Here we have calculated the Young's modulus, Debye temperature, formation energy and bulk modulus for 7 crystals that contain niobium, using PET-OMat-S as the method and UPET as the program, and collected the results in a table.

```
crystal	structure	Young's modulus (GPa)	elastic Debye temperature (K)	formation energy (eV/atom)	bulk modulus (GPa)
Ti4NbN5	I4/m	383.5	778.1	-1.613	276.53
Nb3V3CoRh	R3	216.7	427.8	-0.141	198.39
Nb6AlIr	Pm-3	204.1	373.2	-0.324	176.74
Nb5W3C8	I4/mmm	403.9	577.9	-0.227	314.60
TiNbSi	P-62m	229.3	517.5	-0.692	163.46
Nb4V2C3N3	P3m1	294.1	596.7	-0.714	269.14
Nb2AgRu3	R-3m	208.9	365.3	0.233	214.22
```

Reading down the column, we find that the formation energy is highest for Nb2AgRu3, at 0.233 eV/atom, and lowest for Ti4NbN5, at -1.613 eV/atom. There is a clear inverse trend between the Debye temperature and the formation energy. On the whole, the crystals with a higher Debye temperature show a lower formation energy. We should not expect the rule to hold for every pair. For Nb3V3CoRh and Nb6AlIr, the Debye temperature values are 427.8 K and 373.2 K, so Nb3V3CoRh has the higher one, but the formation energy values are -0.141 eV/atom and -0.324 eV/atom, and the formation energy of Nb3V3CoRh is higher.